Computed densities of crystals of space group Immm

We calculated the densities of 14 crystals of space group Immm. The method was PBEsol, and the program was VASP 6.6.1. The results fill the table below. The mean atomic mass is simply worked out from the chemical formula, not from the calculations.

```
crystal     density (g/cm³)  mean atomic mass (u)
W3SiO8                9.639                 58.97
NiCuPd2Sn2            9.887                 95.42
Li2TiO3               3.576                 18.29
Cs3HF2                4.406                 72.96
InBi                  9.277                161.90
NaLi2F3               2.707                 15.64
ZrHf2TiO8             7.238                 52.01
Mg5Zn2Se7             4.846                 57.51
NiCuAg2Sn2            9.160                 95.90
WSn3O8                7.508                 55.66
Ba2Sn3                6.062                126.16
Sc2AlSi2              3.342                 34.61
Ga2InN3               7.788                 49.38
CoPd2Si6              5.585                 48.92
```

NiCuPd2Sn2 has the highest density in the table, at 9.887 g/cm³. NaLi2F3 has the lowest, at 2.707 g/cm³. As a rule, the density goes up with the mean atomic mass. It is a tendency, not a law. The tendency does not hold for Cs3HF2 and Ga2InN3. With 72.96 u against 49.38 u, Cs3HF2 has the higher mean atomic mass, but with 4.406 g/cm³ against 7.788 g/cm³, its density is lower. The volume per atom of Cs3HF2 is 27.50 Å³. For Ga2InN3 it is 10.53 Å³. This is why Cs3HF2 ends up less dense than Ga2InN3, even though its atoms weigh more. 4 crystals in the table contain tin. Their mean density is 8.154 g/cm³. For the rest, it is 5.840 g/cm³.